Listed below are 16 films that contain oxygen with their ionisation energy and band gap, all calculated in GPAW with PBEsol. The crystal structures were relaxed with LDA beforehand.

| crystal | crystal structure | film | ionisation energy (eV) | band gap (eV) |
|---|---|---|---|---|
| GaCuO2(10-10) | P6_3/mmc | 12.7 Å | 4.978 | 0.8 |
| HfO2(001) | rutile | 8.0 Å | 5.164 | 3.2 |
| Si2N2O(010) | Cmc2_1 | 5.5 Å | 6.128 | 2.9 |
| GeO2(0001) | P3_221 | 11.3 Å | 8.096 | 3.1 |
| LiGaO2(11-20) | R-3m | 7.2 Å | 5.774 | 2.6 |
| YBiTeO2(100) | I4mm | 3.9 Å | 4.499 | 1.7 |
| Li3Zn2SbO6(010) | C2/m | 13.4 Å | 5.593 | 2.5 |
| ScInCu2O4(010) | C2/m | 8.1 Å | 4.307 | 0.8 |
| TiO2(001) | P4_2/mnm | 4.4 Å | 5.314 | 1.5 |
| ZrHfO4(110) | I4_1/a | 7.1 Å | 5.707 | 3.5 |
| Ta2O5(010) | Cmmm | 6.4 Å | 5.637 | 1.7 |
| SrO(110) | rock salt | 5.4 Å | 2.853 | 1.1 |
| SiO2(001) | P4_32_12 | 15.5 Å | 7.898 | 3.9 |
| Li2HfO3(100) | C2/m | 9.3 Å | 6.012 | 4.0 |
| Mg2ZnO3(10-10) | P-3m1 | 5.1 Å | 5.856 | 1.9 |
| ZrTiO4(100) | I-4m2 | 5.8 Å | 6.687 | 2.5 |

The ionisation energy ranges from 2.853 eV for SrO(110) to 8.096 eV for GeO2(0001). Crystals with a higher ionisation energy tend to have a larger band gap, though not in every case. Compared with HfO2(001), Mg2ZnO3(10-10) has the higher ionisation energy (5.856 eV against 5.164 eV) and still the smaller band gap (1.9 eV against 3.2 eV). A near match in ionisation energy (5.707 eV for ZrHfO4(110), 5.637 eV for Ta2O5(010)) comes with a clear gap in band gap (3.5 eV against 1.7 eV).